**Maximum gap near the Fermi level and maximum atomic spin moment of point defects in crystals that contain sulfur**

CP2K calculations at the LDA level gave the maximum gap near the Fermi level and maximum atomic spin moment of 8 point defects in crystals that contain sulfur shown in the table. Before the calculations, the structures were relaxed using PBE.

```json
[
  {"crystal": "CaSO4", "crystal structure": "F-43m", "defect": "S vacancy, cell of 23 atoms", "max. gap near the Fermi level (eV)": 2.3, "max. spin moment of an atom (μB)": 1.454},
  {"crystal": "CsGaS2", "crystal structure": "C2/c", "defect": "Cs interstitial, cell of 33 atoms", "max. gap near the Fermi level (eV)": 1.8, "max. spin moment of an atom (μB)": 0.423},
  {"crystal": "Mg3Se2S", "crystal structure": "P3m1", "defect": "Sb-doped, cell of 24 atoms", "max. gap near the Fermi level (eV)": 1.1, "max. spin moment of an atom (μB)": 0.702},
  {"crystal": "GaS", "crystal structure": "–", "defect": "Ga-on-S antisite, sheet, cell of 36 atoms", "max. gap near the Fermi level (eV)": 0.9, "max. spin moment of an atom (μB)": 0.266},
  {"crystal": "NaBiS2", "crystal structure": "R-3m", "defect": "S-on-Bi antisite, cell of 28 atoms", "max. gap near the Fermi level (eV)": 0.6, "max. spin moment of an atom (μB)": 0.375},
  {"crystal": "AlInHgSe2S2", "crystal structure": "C2", "defect": "In vacancy, cell of 34 atoms", "max. gap near the Fermi level (eV)": 0.5, "max. spin moment of an atom (μB)": 0.443},
  {"crystal": "GeSnS2", "crystal structure": "–", "defect": "25% Al, sheet", "max. gap near the Fermi level (eV)": 0.5, "max. spin moment of an atom (μB)": 0.531},
  {"crystal": "Rb2TeS", "crystal structure": "P3", "defect": "Bi-doped, cell of 36 atoms", "max. gap near the Fermi level (eV)": 0.3, "max. spin moment of an atom (μB)": 0.666}
]
```

The maximum atomic spin moment ranges from 0.266 μB for the Ga-on-S antisite in GaS to 1.454 μB for the S vacancy in CaSO4. A clear trend of the maximum atomic spin moment with the maximum gap near the Fermi level is not found for these crystals.